For 14 crystals of four elements we computed the isotopically pure lattice thermal conductivity at 300 K and elastic constant C11 with PET-OMAD-S+D3(BJ) in UPET 0.3.1, and the results are collected in the table.

| crystal | structure | lattice thermal conductivity at 300 K, single isotopes (W/(m K)) | C11 (GPa) |
|---|---|---|---|
| Y2ScGaN4 | R3m | 6.0 | 331.15 |
| Sc2GaIn2N5 | R3m | 6.8 | 360.69 |
| Sc2Ga3InN6 | P-3m1 | 7.8 | 414.56 |
| Al2InSb2As | I-4m2 | 8.2 | 94.29 |
| Sc2AlIn2N5 | R3m | 8.8 | 386.97 |
| Zn5Te2Se2S | R3m | 9.0 | 104.98 |
| AlGaIn4As6 | P3m1 | 9.9 | 100.45 |
| Y3Sc2InN6 | P-3m1 | 10.5 | 351.48 |
| YSc2In2N5 | R3m | 10.7 | 357.27 |
| ScAl2GaN4 | R3m | 13.6 | 504.86 |
| Zn2SiGeSb4 | I-4 | 14.3 | 81.20 |
| Sc2Al3InN6 | P-3m1 | 15.0 | 453.23 |
| Zn2SiGeAs4 | I-4 | 18.4 | 110.04 |
| Al2GaSb2As | I-4m2 | 21.1 | 107.04 |

Al2GaSb2As has the highest isotopically pure lattice thermal conductivity at 300 K in the table, at 21.1 W/(m K), and Y2ScGaN4 has the lowest isotopically pure lattice thermal conductivity at 300 K, at 6.0 W/(m K). We looked for a trend between the elastic constant C11 and the isotopically pure lattice thermal conductivity at 300 K here and found none worth stating. With nearly equal elastic constant C11 (104.98 GPa and 107.04 GPa), Zn5Te2Se2S and Al2GaSb2As still end up with quite different values of the isotopically pure lattice thermal conductivity at 300 K, 9.0 W/(m K) and 21.1 W/(m K).